Table of band gap, ionisation energy and electron affinity for sheets that contain tin

Below are the band gap, ionisation energy and electron affinity for 13 sheets that contain tin. All values were calculated with PBE0@PBE using GPAW. The crystal structures were relaxed beforehand with PBE+D3(BJ), a different method from the one used for these values.

```
crystal	form	band gap (eV)	ionisation energy (eV)	electron affinity (eV)
Na2SnH6O6	2 layers	6.2	7.62	1.410
BaSnF4	2 layers	5.1	6.66	1.591
Mg2SnBr6	single layer	4.4	7.19	2.829
SnO	single layer	4.1	6.40	2.337
PtSnSe2S2	single layer	2.7	6.94	4.261
SnPbO2	2 layers	2.5	4.24	1.746
GeSnS4	single layer	2.5	7.44	4.975
Sn3Se2S4	single layer	2.4	7.03	4.665
SnSeS	single layer	2.3	7.01	4.672
SnSe2	2 layers	1.9	6.76	4.830
Hf2SnSe3S3	2 layers	1.8	6.74	4.931
HfSn2Se6	single layer	1.7	6.69	5.013
Sn2BrN	2 layers	1.3	5.82	4.512
```

On the whole, the electron affinity is smaller where the band gap is larger. Against this tendency, GeSnS4 has a larger band gap than Sn2BrN (2.5 eV against 1.3 eV) and still a larger electron affinity (4.975 eV against 4.512 eV).

Looking at the band gap column, the largest value belongs to Na2SnH6O6 (6.2 eV) and the smallest to Sn2BrN (1.3 eV). Splitting the table, the 3 crystals that contain oxygen give a mean band gap of 4.3 eV and the remaining ones 2.6 eV.